## Summary of maximum gap near the Fermi level and maximum atomic spin moment in point defects in crystals that contain tin

For 10 point defects in crystals that contain tin, we calculated the maximum gap near the Fermi level and maximum atomic spin moment with AM05, using SIESTA, and collect the results here. Structural relaxation was done separately, with PBEsol.

| crystal | crystal structure | defect | max. gap near the Fermi level (eV) | max. spin moment of an atom (μB) |
|---|---|---|---|---|
| TiPtSn | half-Heusler | V-doped, cell of 24 atoms | 0.47 | 1.335 |
| GeSnO4 | Cmmm | Sn vacancy, cell of 23 atoms | 0.81 | 0.770 |
| HfSnO4 | I4_1md | 6.25% N | 0.98 | 0.806 |
| GeSn3O8 | Cmmm | Sn vacancy (site 2 of 2), cell of 23 atoms | 1.00 | 0.561 |
| SnSiO4 | Cmmm | N-doped, +0.8% biaxial strain in the (001) plane, cell of 24 atoms | 1.19 | 0.620 |
| Cs2SnCl6 | Fm-3m | Cl vacancy, cell of 35 atoms | 1.73 | 0.355 |
| Al4SnO8 | C2/m | 8.33% Pb | 1.73 | 0.252 |
| SiGe2SnO8 | Cmmm | Ge vacancy, cell of 23 atoms | 1.75 | 0.537 |
| Ba3ZrSn2O9 | P-3m1 | Sn vacancy, cell of 44 atoms | 3.24 | 0.395 |
| ZrHfGeSnO8 | I-4 | Al-doped, cell of 48 atoms | 3.47 | 0.112 |

Crystals with a larger maximum atomic spin moment tend to have a smaller maximum gap near the Fermi level. Despite a maximum atomic spin moment of 0.395 μB, larger than the 0.252 μB of Al4SnO8 with 8.33% Pb, the Sn vacancy in Ba3ZrSn2O9 has a maximum gap near the Fermi level of 3.24 eV, which is larger than the 1.73 eV of Al4SnO8 with 8.33% Pb. In this set, the maximum atomic spin moment is largest for V-doped TiPtSn (1.335 μB) and smallest for Al-doped ZrHfGeSnO8 (0.112 μB).